We calculated change in volume per atom and distance to the site's neighbours for 12 point defects in crystals that contain strontium with PET-OMat-S in UPET 0.3.1, and the results are collected in the table below.

```json
[
  {"crystal": "SrLiSb", "crystal structure": "Pnma", "defect": "Se-doped, cell of 24 atoms", "change in volume (%)": -1.22, "mean distance to neighbours (Å)": 3.29},
  {"crystal": "Sr2LaFeO6", "crystal structure": "R-3", "defect": "Na-doped, cell of 30 atoms", "change in volume (%)": -1.15, "mean distance to neighbours (Å)": 2.56},
  {"crystal": "SrCd2AsP", "crystal structure": "P4mm", "defect": "Ga-doped, cell of 30 atoms", "change in volume (%)": -0.70, "mean distance to neighbours (Å)": 2.90},
  {"crystal": "SrZrO3", "crystal structure": "Pnma", "defect": "25% Na", "change in volume (%)": -0.43, "mean distance to neighbours (Å)": 2.83},
  {"crystal": "SrSnN2", "crystal structure": "P4/nmm", "defect": "Nb-doped, cell of 32 atoms", "change in volume (%)": -0.42, "mean distance to neighbours (Å)": 2.08},
  {"crystal": "Sr2FeRuO6", "crystal structure": "Fm-3m", "defect": "Co-doped, cell of 40 atoms", "change in volume (%)": -0.06, "mean distance to neighbours (Å)": 2.03},
  {"crystal": "BaSrTiSnO6", "crystal structure": "F-43m", "defect": "Mg-doped, cell of 40 atoms", "change in volume (%)": 0.20, "mean distance to neighbours (Å)": 2.80},
  {"crystal": "SrZnPF", "crystal structure": "P4/nmm", "defect": "S-doped, cell of 32 atoms", "change in volume (%)": 0.34, "mean distance to neighbours (Å)": 2.63},
  {"crystal": "SrPtSi", "crystal structure": "P2_13", "defect": "K-doped, cell of 24 atoms", "change in volume (%)": 0.45, "mean distance to neighbours (Å)": 3.69},
  {"crystal": "SrAu5", "crystal structure": "P6/mmm", "defect": "25% Cs", "change in volume (%)": 2.36, "mean distance to neighbours (Å)": 3.66},
  {"crystal": "Sr2HfCrO6", "crystal structure": "Fm-3m", "defect": "Sc-doped, cell of 40 atoms", "change in volume (%)": 2.65, "mean distance to neighbours (Å)": 2.04},
  {"crystal": "SrSnO3", "crystal structure": "Imma", "defect": "16.7% P", "change in volume (%)": 15.50, "mean distance to neighbours (Å)": 2.52}
]
```

Of all the crystals listed, K-doped SrPtSi has the largest distance to the site's neighbours (3.69 Å) and Co-doped Sr2FeRuO6 the smallest (2.03 Å). There is no obvious pattern connecting distance to the site's neighbours with change in volume per atom in the table. Crystals that contain oxygen (6 of them) average 2.46 Å in distance to the site's neighbours, compared with 3.04 Å for the remainder. Although Na-doped Sr2LaFeO6 and SrSnO3 with 16.7% P nearly match in distance to the site's neighbours, at 2.56 Å and 2.52 Å, they are well apart in change in volume per atom, at −1.15 % and 15.50 %.